I ran PBEsol calculations in the unnamed code for 15 crystals of four elements. The table gives their elastic constant C13, minimum optical phonon frequency, longitudinal speed of sound and elastic constant C33.

```
crystal,structure,C13 (GPa),min. optical phonon at Γ (cm⁻¹),longitudinal speed of sound (km/s),C33 (GPa)
In2CuPSe2,I-4m2,53,48.77,4.242,84
CuGeAsS,R3m,40,61.70,4.966,158
Ga5SbAsP3,R3m,35,39.21,5.143,147
Ti2Pt2SiGe,P-4m2,143,112.88,5.261,234
TiTaNbN3,I4mm,125,107.22,7.504,742
ZnAlGaSe4,I-4,33,78.51,3.993,68
Sc3AlInN5,R3m,102,101.74,8.556,427
YSc2AlN4,I4/mmm,124,-223.75,9.040,438
TiAlNiIr,P4mm,181,121.40,5.506,242
Cs4ZrHfI12,R-3m,6,12.86,1.943,21
Y2Sc5AlN8,P4/mmm,111,-223.06,9.041,413
SrCaCu2P2,P-3m1,44,100.39,5.649,100
TiTa2NbGe4,I-4m2,43,21.91,4.950,367
GaIn5SbP5,P3m1,34,25.06,4.537,128
HfTiZn2O6,R3,136,98.66,6.580,274
```

Crystals with a higher longitudinal speed of sound mostly have a higher elastic constant C13 as well. It is a tendency, not a strict rule. Sc3AlInN5 is one case that doesn't fit. Its longitudinal speed of sound of 8.556 km/s is higher than the 5.261 km/s of Ti2Pt2SiGe. Its elastic constant C13 of 102 GPa is lower than the 143 GPa of Ti2Pt2SiGe. The elastic constant C13 of TiAlNiIr is the highest here, 181 GPa. The elastic constant C13 of Cs4ZrHfI12 is the lowest, 6 GPa. The mean elastic constant C13 is 126 GPa for the 5 crystals that contain titanium. It is 58 GPa for all others. The phonon frequencies are listed in the table. Imaginary frequencies appear there with a negative sign. A structure with such a frequency is not stable in this form.